**Log entry: gap between filled and empty levels and maximum atomic spin moment of point defects in crystals that contain nitrogen**

The numbers in this table are calculated, not measured: gap between filled and empty levels and maximum atomic spin moment for 11 point defects in crystals that contain nitrogen, from TPSS runs in VASP 6.6.1. Before these calculations, all structures had been relaxed with PBE.

| crystal | crystal structure | defect | gap between filled and empty levels (eV) | max. spin moment of an atom (μB) |
|---|---|---|---|---|
| Sr2LiCoN2 | P4_2/mnm | Li-on-Co antisite, cell of 24 atoms | 0.5 | 1.55 |
| Si3Ge3N8 | R3 | Ge vacancy, cell of 27 atoms | 0.0 | 0.53 |
| Si3N4 | I-43d | Si vacancy, cell of 27 atoms | 0.1 | 0.47 |
| Al5GaN6 | Cm | Al vacancy (site 4 of 5), cell of 35 atoms | 0.4 | 0.44 |
| Sr2NCl | R-3m | C-doped, cell of 28 atoms | 0.0 | 0.36 |
| Si2GeN4 | Pm | Si vacancy (site 4 of 4), cell of 27 atoms | 0.0 | 0.34 |
| SiGeSnN4 | Cm | Ge vacancy (6-fold site), cell of 27 atoms | 0.0 | 0.34 |
| SiGe5N8 | I-4 | N vacancy (next to 3 Ge), cell of 27 atoms | 0.1 | 0.23 |
| MgSiN2 | Pna2_1 | 12.5% O | 0.2 | 0.23 |
| Si5GeN8 | R-3m | N vacancy (next to 4 Si), cell of 27 atoms | 0.0 | 0.18 |
| ZnAl6SnN8 | Pm | N vacancy (site 4 of 6), cell of 31 atoms | 0.1 | 0.10 |

Of all crystals in the table, the Li-on-Co antisite in Sr2LiCoN2 has the largest maximum atomic spin moment (1.55 μB) and the N vacancy in ZnAl6SnN8 the smallest maximum atomic spin moment (0.10 μB). Sorting by maximum atomic spin moment leaves the gap between filled and empty levels column without any clear trend.